VASP 6.6.1 was used to calculate the volume per atom and density of 6 crystals of space group R3m that contain iridium with r2SCAN, and the results were entered in the table. The mean atomic mass came from the formula alone and needed no calculation.

| crystal | volume per atom (Å³) | mean atomic mass (u) | density (g/cm³) |
|---|---|---|---|
| LaCe2Ir9 | 18.1 | 179 | 16.433 |
| La2CeIr9 | 18.3 | 179 | 16.224 |
| TiTaNb2Ir8 | 16.1 | 163 | 16.769 |
| AlCu2Ir | 12.8 | 87 | 11.263 |
| IrHS2 | 16.7 | 64 | 6.383 |
| Co2Ni2IrSi10 | 13.2 | 47 | 5.952 |

- A higher mean atomic mass mostly went together with a larger volume per atom.
- Not every crystal followed this tendency. TiTaNb2Ir8, with a mean atomic mass of 163 u, had a higher mean atomic mass than IrHS2 (64 u), yet its volume per atom of 16.1 Å³ was smaller than the 16.7 Å³ of IrHS2.
- The volume per atom ranged from 12.8 Å³ for AlCu2Ir to 18.3 Å³ for La2CeIr9.